## Computed values of density of states near the Fermi level, mean nearest-neighbour distance and formation energy for crystals of space group I4mm

For 9 crystals of space group I4mm, the density of states near the Fermi level, mean nearest-neighbour distance and formation energy were calculated with LDA, using SIESTA, and are given below.

```
crystal   DOS within 0.2 eV of the Fermi level (states/eV per atom)  mean nearest-neighbour distance (Å)  formation energy (eV/atom)
CuSnO2                                                          0.5                                2.028                     -1.0777
GaCuTeSe                                                        0.4                                2.501                     -0.1045
TaNbSe5                                                         0.5                                2.414                     -0.1513
BaAg2AsP                                                        0.4                                2.688                     -0.5242
In2NiBi2                                                        0.5                                2.919                      0.0882
TaNbS5                                                          0.4                                2.292                     -0.6224
InNiAg                                                          0.5                                2.628                      0.0390
In2AgBi2                                                        0.5                                3.118                      0.0682
BaNi2AsP                                                        0.7                                2.448                     -0.7731
```

Where the formation energy was higher, the mean nearest-neighbour distance was usually larger too. GaCuTeSe and BaAg2AsP went against this. With a formation energy of -0.1045 eV/atom, GaCuTeSe exceeded BaAg2AsP, at -0.5242 eV/atom, yet the mean nearest-neighbour distance of GaCuTeSe was 2.501 Å and thus smaller than the 2.688 Å of BaAg2AsP. The highest formation energy in the table, 0.0882 eV/atom, was found for In2NiBi2. The lowest, -1.0777 eV/atom, was found for CuSnO2. Splitting the table into the 3 crystals that contain indium and the rest gave mean formation energies of 0.0651 eV/atom and -0.5422 eV/atom.